# Computed Fermi velocities for crystals that contain hafnium

I calculated the Fermi velocities of 8 crystals that contain hafnium with PBE in FLEUR and list the results in the table below. The structures used here had been relaxed beforehand with PBEsol, a different method. Note on the mass column: these values follow from the formulas and were not computed.

<table>
<tr><th>crystal</th><th>structure</th><th>mean Fermi velocity (×10⁵ m/s)</th><th>mean atomic mass (u)</th></tr>
<tr><td>HfAlC2</td><td>P4/mmm</td><td>4.4</td><td>57.37</td></tr>
<tr><td>HfRuN2</td><td>P3m1</td><td>2.7</td><td>76.89</td></tr>
<tr><td>HfCoSb</td><td>half-Heusler</td><td>1.5</td><td>119.73</td></tr>
<tr><td>Hf2Co</td><td>antifluorite</td><td>3.5</td><td>138.64</td></tr>
<tr><td>HfNb</td><td>R-3m</td><td>4.9</td><td>135.70</td></tr>
<tr><td>HfIr3</td><td>Cu3Au type</td><td>5.1</td><td>188.79</td></tr>
<tr><td>HfAl3</td><td>I4/mmm</td><td>6.5</td><td>64.86</td></tr>
<tr><td>HfN</td><td>WC type</td><td>3.4</td><td>96.25</td></tr>
</table>

Of all entries, HfAl3 has the highest Fermi velocity (6.5 ×10⁵ m/s) and HfCoSb the lowest (1.5 ×10⁵ m/s). No consistent trend links the mean atomic mass to the Fermi velocity among these crystals.